Computed volume per atom and density of crystals of space group P-6m2

We calculated the volume per atom and density of 7 crystals of space group P-6m2 with PBE, using the unnamed plane-wave code, and the results are collected in the table. The mean atomic mass comes straight from the formula and is not an outcome of the calculations.

```
crystal  volume per atom (Å³)  mean atomic mass (u)  density (g/cm³)
Li                       20.3                     7             0.57
Si4N                     19.0                    25             2.21
Si4C                     14.2                    25             2.90
Nb2SiO3                  20.7                    44             3.50
Fe4Si                    12.7                    50             6.56
HgH3                     10.7                    51             7.92
Ni2Cu                    11.2                    60             8.93
```

No crystal in the table exceeds Nb2SiO3 in volume per atom, which reaches 20.7 Å³ there, and none falls below HgH3, at 10.7 Å³. The density and the volume per atom tend to run against each other. Where the density is higher, the volume per atom is mostly smaller. The tendency does not always hold. For Nb2SiO3 the density is 3.50 g/cm³, for Si4N it is 2.21 g/cm³. The volume per atom of Nb2SiO3 is 20.7 Å³, which is larger than the 19.0 Å³ of Si4N. Although Nb2SiO3 has the larger volume per atom, it is the denser of the two. The reason is that its atoms are heavier on average, 44 u against 25 u for Si4N, and density is the mean atomic mass divided by the volume per atom.